Gap between filled and empty levels, outward shift of the neighbours, defect formation energy and maximum shift of a host atom of point defects in crystals that contain oxygen

We calculated the gap between filled and empty levels, outward shift of the neighbours, defect formation energy and maximum shift of a host atom of 14 point defects in crystals that contain oxygen with PBEsol, using Quantum ESPRESSO, and collected the results in the table below.

```
crystal,crystal structure,defect,gap between filled and empty levels (eV),mean outward shift of neighbours (Å),defect formation energy (eV),max. shift of a host atom (Å)
HfTi3O8,Immm,"O vacancy (site 1 of 3), cell of 35 atoms",0.000,0.3,5.778,0.32
BaSr2Ti3O9,P-3m1,"Sr vacancy, cell of 29 atoms",0.000,0.0,8.956,0.13
LaAlO3,Imma,"La vacancy, cell of 39 atoms",0.000,0.1,12.459,0.34
BaTi2PbO6,I4mm,"O vacancy (next to 1 Ti), cell of 29 atoms",0.000,0.4,5.073,0.55
Mg2SiGeO6,R3,"Mg vacancy (site 1 of 2), cell of 39 atoms",0.000,0.1,8.684,0.13
GaInO3,R32,"In vacancy, cell of 39 atoms",0.035,0.1,8.032,0.40
WO3,P-42_1m,"W vacancy, cell of 31 atoms",0.129,-0.3,12.697,2.32
ZrHfO4,P-4m2,"Zr vacancy, cell of 23 atoms",0.170,0.1,16.476,0.29
TiO2,Pnma,"O vacancy (3-fold site), cell of 23 atoms",0.273,0.0,0.634,0.32
Ba2CuClO2,R-3m,"Cl vacancy, cell of 23 atoms",0.301,0.0,4.491,0.00
BeSO4,I-4,"Be vacancy, cell of 29 atoms",0.385,0.0,9.305,0.38
Mg6SO5,P2/m,"O vacancy (site 2 of 3), cell of 23 atoms",2.292,0.0,6.597,0.04
Al2SiO5,P-1,"O vacancy (site 5 of 10), cell of 31 atoms",3.371,0.0,6.902,0.07
SiO2,I-4m2,"O vacancy (site 2 of 3), cell of 29 atoms",5.380,-0.2,5.721,0.20
```

Crystals that contain silicon (3 of them) average 2.917 eV in gap between filled and empty levels, against 0.326 eV for the remainder. On the whole, the outward shift of the neighbours drops as the gap between filled and empty levels rises, though not in every case. The Zr vacancy in ZrHfO4 and the Sr vacancy in BaSr2Ti3O9 go against this. The Zr vacancy in ZrHfO4 has the larger gap between filled and empty levels (0.170 eV against 0.000 eV), yet its outward shift of the neighbours is larger (0.1 Å against 0.0 Å). Likewise, the O vacancy in Mg6SO5 has a larger gap between filled and empty levels than the W vacancy in WO3, at 2.292 eV against 0.129 eV, and still a larger outward shift of the neighbours, at 0.0 Å against -0.3 Å. Each defect is neutral, and any atom that is added or removed comes from or goes to the pure element.